**Calculated maximum shift of a host atom, density of states near the Fermi level and defect formation energy across point defects in crystals that contain copper**

In what follows, 16 point defects in crystals that contain copper are compared by their maximum shift of a host atom, density of states near the Fermi level and defect formation energy, all calculated with PBE in Quantum ESPRESSO.

| crystal | crystal structure | defect | max. shift of a host atom (Å) | DOS within 0.4 eV of the Fermi level (states/eV per atom) | defect formation energy (eV) |
|---|---|---|---|---|---|
| Ni2Cu | CdI2 type | Ni-on-Cu antisite, cell of 27 atoms | 0.017 | 1.3 | 0.1 |
| CuIrMo6 | P4/mmm | Cu vacancy, cell of 31 atoms | 0.021 | 0.9 | 2.5 |
| CuPt | R-3m | Cu-on-Pt antisite, cell of 32 atoms | 0.027 | 0.5 | -0.1 |
| Ti2AlCu | Pmmm | Cu-on-Al antisite, cell of 32 atoms | 0.028 | 1.0 | 0.8 |
| Al4CuRu | R-3m | Cu-on-Ru antisite, cell of 24 atoms | 0.036 | 0.4 | 0.4 |
| Zr2CuOs | P4/mmm | Zr-on-Cu antisite, cell of 32 atoms | 0.054 | 0.8 | 1.5 |
| TaCu | R-3m | Cu-on-Ta antisite, cell of 32 atoms | 0.061 | 0.7 | 0.4 |
| CuS2 | Pa-3 | Cu vacancy, cell of 23 atoms | 0.105 | 0.5 | 0.6 |
| Al4CuRh | I422 | Rh vacancy, cell of 23 atoms | 0.138 | 0.4 | 2.7 |
| LiCu3 | I4/mmm | Cu vacancy (site 1 of 2), −0.5% biaxial strain in the (110) plane, cell of 31 atoms | 0.138 | 0.3 | 1.0 |
| Al3CuPt | P3m1 | Pt vacancy, cell of 29 atoms | 0.159 | 0.2 | 3.1 |
| Cd5Cu2 | P6_3/mmc | H interstitial, cell of 29 atoms | 0.203 | 0.2 | 0.5 |
| Cu2NF | P-4m2 | F vacancy, cell of 31 atoms | 0.213 | 0.4 | 3.2 |
| SrCaCu2O4 | I4/mmm | Sr vacancy, cell of 31 atoms | 0.254 | 0.4 | 7.1 |
| SrCu5 | P6/mmm | Sr vacancy, +3% biaxial strain in the (0001) plane, cell of 35 atoms | 0.285 | 0.4 | 2.4 |
| CuS | P6_3/mmc | S vacancy (4-fold site), cell of 35 atoms | 0.567 | 0.4 | 1.4 |

As a rule, the maximum shift of a host atom tends to be smaller where the density of states near the Fermi level is higher. An exception appears with the S vacancy in CuS and the Pt vacancy in Al3CuPt. Although the S vacancy in CuS has the higher density of states near the Fermi level (0.4 states/eV per atom against 0.2 states/eV per atom), its maximum shift of a host atom of 0.567 Å is larger than the 0.159 Å of the Pt vacancy in Al3CuPt. Another counterexample involves the F vacancy in Cu2NF and the Cu vacancy in LiCu3. The density of states near the Fermi level of the F vacancy in Cu2NF is higher, at 0.4 states/eV per atom against 0.3 states/eV per atom for the Cu vacancy in LiCu3, whereas its maximum shift of a host atom, 0.213 Å, is larger than that of the Cu vacancy in LiCu3, 0.138 Å. Of the crystals listed, the S vacancy in CuS has the largest maximum shift of a host atom, 0.567 Å, and the Ni-on-Cu antisite in Ni2Cu the smallest, 0.017 Å. The defects are neutral, and their energies are for atoms exchanged with the pure elements.